Listed here are 17 crystals that contain sulfur with their density of states near the Fermi level and net spin moment per atom, as calculated with LDA in GPAW. Before these calculations I relaxed the crystal structures with a different method, PBE+D3(BJ). Unlike the other columns, the mean atomic mass comes from the formula and not from any calculation.

| crystal | structure | DOS within 0.2 eV of the Fermi level (states/eV per atom) | net moment per atom (μB) | mean atomic mass (u) |
|---|---|---|---|---|
| ReWSe3S | P3m1 | 0.612 | 0.0 | 107 |
| TaReSe3S | P3m1 | 0.762 | 0.0 | 106 |
| ZrReTe2S2 | P-6m2 | 0.853 | 0.0 | 99 |
| TaReSe2S2 | P-6m2 | 0.723 | 0.0 | 98 |
| VWTe2S2 | P3m1 | 0.444 | 0.1 | 92 |
| TiReSe3S | P3m1 | 0.676 | 0.0 | 84 |
| VPtSe2S2 | P-3m1 | 0.484 | 0.2 | 78 |
| TiMoTe2S2 | P-6m2 | 0.656 | 0.0 | 77 |
| HfVSe2S2 | P-3m1 | 0.411 | 0.2 | 75 |
| VSn2Se4S2 | Cm | 0.569 | 0.1 | 74 |
| Hf2MoS6 | C2/m | 0.566 | 0.0 | 72 |
| Hf2VS6 | C2/m | 0.499 | 0.1 | 67 |
| VSnSe2S2 | C2/m | 0.592 | 0.1 | 65 |
| VGaSe2S2 | P2/m | 0.578 | 0.0 | 57 |
| VSbS4 | P3m1 | 0.526 | 0.2 | 50 |
| VSnS4 | C2/m | 0.513 | 0.1 | 50 |
| VS2 | P6_3/mmc | 0.979 | 0.0 | 38 |

A larger net spin moment per atom mostly goes with a lower density of states near the Fermi level in this table. The density of states near the Fermi level of VSbS4 is higher than that of VWTe2S2 (0.526 states/eV per atom against 0.444 states/eV per atom), even though VSbS4 has the larger net spin moment per atom (0.2 μB against 0.1 μB). Likewise, VSnSe2S2 runs against the tendency when set beside Hf2MoS6: its net spin moment per atom is larger (0.1 μB against 0.0 μB), while its density of states near the Fermi level is higher (0.592 states/eV per atom against 0.566 states/eV per atom). The highest density of states near the Fermi level in the table belongs to VS2 (0.979 states/eV per atom), the lowest to HfVSe2S2 (0.411 states/eV per atom). Among the crystals that contain rhenium, 5 in all, the density of states near the Fermi level averages 0.725 states/eV per atom. The remaining crystals average 0.568 states/eV per atom. Calculations of this kind do not show whether all of these crystals can be made, and some of them exist only on paper.